Computed outward shift of the neighbours and defect formation energy for a set of point defects in crystals that contain aluminium

Here you find 17 point defects in crystals that contain aluminium with their outward shift of the neighbours and defect formation energy, each calculated with PBEsol in VASP 6.6.1.

```
crystal      crystal structure                                                                  defect  mean outward shift of neighbours (Å)  defect formation energy (eV)
MnAlFe2                   Immm  Al vacancy, +0.75% biaxial strain in the (100) plane, cell of 31 atoms                                -0.101                           4.3
Al2SbAs                   P3m1             Sb-on-Al antisite (next to 1 As and 3 Sb), cell of 36 atoms                                 0.253                           1.8
Al2CoCu                 P4/mmm                                            Cu vacancy, cell of 31 atoms                                -0.020                           0.6
Al3GaO6                     R3                                     Al-on-Ga antisite, cell of 40 atoms                                -0.052                          -3.0
Al2In4Sb5P                P3m1                       Al-on-In antisite (site 1 of 4), cell of 36 atoms                                -0.131                          -0.3
GaAlP2                    P3m1                                      P-on-Ga antisite, cell of 36 atoms                                 0.026                           2.5
AlIn2SbP2                P-3m1                                            In vacancy, cell of 23 atoms                                 0.120                           0.7
Al2In3As2P3                 Cm                        P-on-In antisite (site 2 of 3), cell of 30 atoms                                -0.104                           2.2
AlGa3As3P                   Pm                                            Al vacancy, cell of 31 atoms                                -0.228                           3.9
TiAlNi2                Heusler                                            Al vacancy, cell of 31 atoms                                -0.011                           3.4
Ti2AlPt2As              Pmn2_1                                     As-on-Al antisite, cell of 24 atoms                                 0.002                           0.3
MgAl2S4                   Pnma                                     Al-on-Mg antisite, cell of 28 atoms                                -0.065                           2.3
Al5Co2                P6_3/mmc                       Al-on-Co antisite (6-fold site), cell of 28 atoms                                 0.112                           4.6
AlGaInP3                  P3m1                              Al vacancy (site 2 of 2), cell of 35 atoms                                -0.078                           4.9
Al4GaN5                    R3m                       Ga-on-Al antisite (site 4 of 4), cell of 40 atoms                                 0.045                           1.8
Al2GaSb2As                Imm2                                     Sb-on-As antisite, cell of 30 atoms                                 0.146                           0.5
Al4BSbAs4                 Imm2                              As vacancy (site 4 of 4), cell of 29 atoms                                 0.085                           2.8
```

The Al vacancy in AlGaInP3 has the highest defect formation energy in the table, 4.9 eV, and the Al-on-Ga antisite in Al3GaO6 has the lowest, -3.0 eV. The outward shift of the neighbours and the defect formation energy show no clear relation in this table.

We treat the defects as neutral and take the pure elements as the source and sink for added or removed atoms.